## Volume per atom and density for a set of crystals of space group Pmmn

We used VASP with PBE to calculate the volume per atom and density of 15 crystals of space group Pmmn. The table shows the values. Mean atomic masses are taken from the formulas, not from the calculations.

| crystal | volume per atom (Å³) | density (g/cm³) | mean atomic mass (u) |
|---|---|---|---|
| SiB | 11.9 | 2.707 | 19 |
| GaH | 12.4 | 4.736 | 35 |
| NaH | 13.9 | 1.432 | 12 |
| CdF3 | 15.7 | 4.474 | 42 |
| Al | 16.5 | 2.722 | 27 |
| Zr2PdSi4Ge | 17.3 | 5.685 | 59 |
| LiSe | 17.9 | 3.987 | 43 |
| BBiO | 17.9 | 7.275 | 79 |
| TaAs3 | 18.7 | 8.997 | 101 |
| Cd3C | 19.3 | 7.508 | 87 |
| Sn2PbO3 | 19.7 | 6.924 | 82 |
| PbO | 23.2 | 7.997 | 112 |
| SrScS2 | 23.6 | 3.456 | 49 |
| InSb | 28.7 | 6.837 | 118 |
| Sr2Br | 42.4 | 3.331 | 85 |

Where the mean atomic mass is higher, the volume per atom is usually larger too. The tendency does not hold for TaAs3 and SrScS2. Although the mean atomic mass of TaAs3 is higher (101 u against 49 u), its volume per atom is smaller (18.7 Å³ against 23.6 Å³). PbO and Sr2Br are also an exception. PbO has the higher mean atomic mass (112 u against 85 u), yet its volume per atom is smaller (23.2 Å³ against 42.4 Å³). The largest volume per atom in the table is that of Sr2Br, 42.4 Å³. The smallest is that of SiB, 11.9 Å³.